This report covers 11 crystals of three elements. Their densities of states near the Fermi level were obtained from r2SCAN+rVV10 calculations carried out with VASP. We did not relax the structures with the same method. They had been relaxed with rev-vdW-DF2 before these calculations. Unlike the other columns, the mean atomic mass needs no calculation. It follows from the formula.

| crystal | DOS within 0.2 eV of the Fermi level (states/eV per atom) | mean atomic mass (u) |
|---|---|---|
| WAsI (P-6m2) | 0.89 | 128.6 |
| WBiBr (P-6m2) | 0.69 | 157.6 |
| NiPb2N2 (I4/mmm) | 0.67 | 100.2 |
| WPI (P-6m2) | 0.65 | 113.9 |
| HfMo2Se6 (P-3m1) | 0.34 | 93.8 |
| B3Sb2N5 (Fmm2) | 0.27 | 34.6 |
| MoSnSe4 (P-6m2) | 0.27 | 88.4 |
| Ga2Ge2Te5 (R3m) | 0.26 | 102.5 |
| Ga2BiI (P-6m2) | 0.23 | 118.8 |
| GePb3C6 (R3m) | 0.18 | 76.6 |
| Si2GeC2 (Imm2) | 0.16 | 30.6 |

If you compare two crystals from the table, the one with the higher density of states near the Fermi level usually also has the higher mean atomic mass. An example that breaks the trend is HfMo2Se6, which has a higher density of states near the Fermi level than Ga2BiI (0.34 states/eV per atom and 0.23 states/eV per atom) but a mean atomic mass that is lower (93.8 u and 118.8 u). The highest density of states near the Fermi level belongs to WAsI (0.89 states/eV per atom), the lowest density of states near the Fermi level to Si2GeC2 (0.16 states/eV per atom). Of the crystals in the table, 3 contain tungsten. Their mean density of states near the Fermi level is 0.74 states/eV per atom, while the others have a mean of 0.30 states/eV per atom.